This table holds calculated work function and mean nearest-neighbour distance for 11 films with (010) faces that contain silicon. The method is r2SCAN, and the program is the unnamed code.

```
crystal             crystal structure                     film  work function (eV)  mean nearest-neighbour distance (Å)
TiPtSi2(010)                   Pmc2_1                   14.0 Å                 4.8                               2.3995
Pd5PtSi3(010)                    Amm2                    5.6 Å                 4.7                               2.3769
NiPdSiGe(010)                  Pmn2_1                   10.9 Å                 4.7                               2.3771
Ni2PtRuSi2Ge2(010)                  –  12 Å, Ru at the surface                 4.4                               2.3317
ZrTiSi4(010)                     Amm2                    9.0 Å                 4.4                               2.4981
CoNi2RuSi4(010)                     –  12 Å, Ru at the surface                 4.2                               2.2622
CoNiSi2(010)                   Pmc2_1                   23.0 Å                 4.2                               2.2457
TiSi(010)                        Pnma                    5.4 Å                 4.1                               2.4395
Ti4PtSi2Ge(010)                     –   7 Å, Pt at the surface                 4.1                               2.5520
HfTi2TaSi4(010)                     –  10 Å, Hf at the surface                 3.8                               2.4756
TiNi8Si2Ge(010)                     –  10 Å, Ti at the surface                 3.3                               2.3038
```

Sorting by mean nearest-neighbour distance does not bring the work function into any clear order. The mean nearest-neighbour distance ranges from 2.2457 Å for CoNiSi2(010) up to 2.5520 Å for Ti4PtSi2Ge(010).